# Calculated lattice parameter c, lattice parameter b and density of states near the Fermi level of crystals of space group Amm2 that contain nitrogen

The table lists lattice parameter c, lattice parameter b and density of states near the Fermi level for 6 crystals of space group Amm2 that contain nitrogen, calculated with AM05 in VASP.

| crystal | c (Å) | b (Å) | DOS within 0.2 eV of the Fermi level (states/eV per atom) |
|---|---|---|---|
| Ta2NbCN2 | 5.1793 | 9.16 | 0.238 |
| TaNb2CN2 | 5.1488 | 8.90 | 0.450 |
| Ta2MoCN2 | 5.1235 | 9.07 | 0.179 |
| TiNb2CN2 | 5.1227 | 8.86 | 0.698 |
| Ta2VCN2 | 5.0685 | 8.96 | 0.208 |
| Nb2VCN2 | 5.0467 | 8.69 | 0.502 |

At the top in density of states near the Fermi level stands TiNb2CN2 with 0.698 states/eV per atom, at the bottom Ta2MoCN2 with 0.179 states/eV per atom. A larger lattice parameter b mostly comes with a lower density of states near the Fermi level. Compare Ta2NbCN2 with Ta2MoCN2: the lattice parameter b of Ta2NbCN2 is larger at 9.16 Å (against 9.07 Å), but its density of states near the Fermi level of 0.238 states/eV per atom is higher than the 0.179 states/eV per atom of Ta2MoCN2.